# Table of surface energy, work function and density of states near the Fermi level for films with (010) faces

Using SIESTA 5.4.2, the surface energy, work function and density of states near the Fermi level of 6 films with (010) faces were calculated with revPBE. The results are tabulated below.

```
crystal         crystal structure    film  surface energy (J/m²)  work function (eV)  DOS within 0.2 eV of the Fermi level (states/eV per atom)
Cu2AgSn(010)               P2_1/m   8.9 Å                    0.8                 4.2                                                        0.3
Y2AlSi2Sn(010)               C2/m   4.2 Å                    0.9                 3.0                                                        0.5
TiSi(010)                    Cmmm   4.1 Å                    1.0                 3.2                                                        0.5
TiVSi4(010)                  Amm2   6.9 Å                    1.7                 4.2                                                        0.5
TcO2(010)                  P2_1/c   9.5 Å                    1.3                 5.5                                                        0.5
TiMo(010)                    Cmmm  11.6 Å                    2.2                 4.0                                                        1.2
```

The surface energy is highest for TiMo(010) and lowest for Cu2AgSn(010), with values of 2.2 J/m² and 0.8 J/m² respectively. In general, the density of states near the Fermi level is higher where the surface energy is higher. Among the listed crystals, 3 contain titanium. Their mean surface energy is 1.6 J/m², compared with 1.0 J/m² for the rest.